# Crystals of space group Amm2 that contain boron, calculated bulk modulus, Young's modulus and lattice parameter c

The table lists bulk modulus, Young's modulus and lattice parameter c for 10 crystals of space group Amm2 that contain boron. All values were calculated at the SevenNet-l3i5 level with SevenNet.

```
crystal	bulk modulus (GPa)	Young's modulus (GPa)	c (Å)
CoNiB2	286.17	248.88	7.23
Ti3VMn4B4	269.23	319.78	7.09
Fe2CoNi3B6	253.65	220.39	7.30
Fe7NiB4	221.73	275.36	7.16
Lu2AlGaB8	191.31	258.45	7.28
B4SbP3	187.09	240.20	9.51
B4AsP3	131.30	166.97	9.24
CsB3C5	89.38	93.45	9.16
KB3C5	86.19	89.42	9.16
RbB3C5	84.89	87.48	9.16
```

The Young's modulus and the lattice parameter c tend to move in opposite directions. B4SbP3 and CsB3C5 go against this tendency. B4SbP3 has the higher Young's modulus (240.20 GPa against 93.45 GPa), but its lattice parameter c is larger (9.51 Å against 9.16 Å). The tendency also fails for B4AsP3 and KB3C5. B4AsP3 has a higher Young's modulus than KB3C5 (166.97 GPa vs. 89.42 GPa). Its lattice parameter c, however, is larger than that of KB3C5 (9.24 Å vs. 9.16 Å). B4SbP3 has the largest lattice parameter c here (9.51 Å). Ti3VMn4B4 has the smallest (7.09 Å).